# The mean nearest-neighbour distance and lattice parameter c of some crystals of space group P2_1 that contain carbon

For 8 crystals of space group P2_1 that contain carbon, we worked out the mean nearest-neighbour distance and lattice parameter c. The method was PBEsol, and the program was VASP. The table shows the values.

```
crystal  mean nearest-neighbour distance (Å)   c (Å)
Ge4SnC                                  2.18  6.6380
Ru2SiC                                  2.09  4.6978
SiC                                     1.72  4.7524
SnCO4                                   1.59  6.8441
LiAgCO3                                 1.54  4.8474
GeCO4                                   1.51  6.5577
GeCN2O                                  1.51  5.0107
SiCO4                                   1.46  6.2107
```

SnCO4 has the largest lattice parameter c in the table, at 6.8441 Å. Ru2SiC has the smallest lattice parameter c, at 4.6978 Å. In this table, the lattice parameter c and the mean nearest-neighbour distance do not seem to be related.

For lattice parameter c, Ge4SnC and GeCO4 are almost equal (6.6380 Å and 6.5577 Å). For mean nearest-neighbour distance, they are clearly apart (2.18 Å and 1.51 Å). In the series SiCO4 6.2107 Å, GeCO4 6.5577 Å, SnCO4 6.8441 Å, one element moves down its group. The lattice parameter c goes up every time.